For 14 crystals of space group F-43m, the elastic constant C11 and shear modulus given below were calculated with PET-OMat-S using UPET.

\begin{tabular}{lrr}
\hline
crystal & C11 (GPa) & shear modulus (GPa) \\
\hline
TiVIrMo & 413.2 & 104.99 \\
Hf5SiN8 & 332.0 & 91.35 \\
ZnBe4Pd & 283.4 & 108.51 \\
MnGaPtRu & 252.3 & 78.99 \\
AlNiRhRu & 251.6 & 82.30 \\
MgSc4NiO8 & 201.0 & 64.20 \\
TiAlCoMo & 182.0 & 35.42 \\
AlNiCu2 & 151.9 & 33.89 \\
LaGdPd4 & 143.6 & 33.66 \\
GdMgCo4 & 140.2 & 33.02 \\
ZrAg5 & 136.1 & 39.35 \\
TiGeO4 & 115.7 & 21.59 \\
Li2InNi & 73.1 & 25.49 \\
Li2InPd & 64.4 & 17.07 \\
\hline
\end{tabular}

Crystals with a higher shear modulus generally have a higher elastic constant C11. ZrAg5 departs from this: its shear modulus is higher than that of AlNiCu2 (39.35 GPa against 33.89 GPa), yet its elastic constant C11 is lower (136.1 GPa against 151.9 GPa). Among these crystals the elastic constant C11 is highest for TiVIrMo (413.2 GPa) and lowest for Li2InPd (64.4 GPa).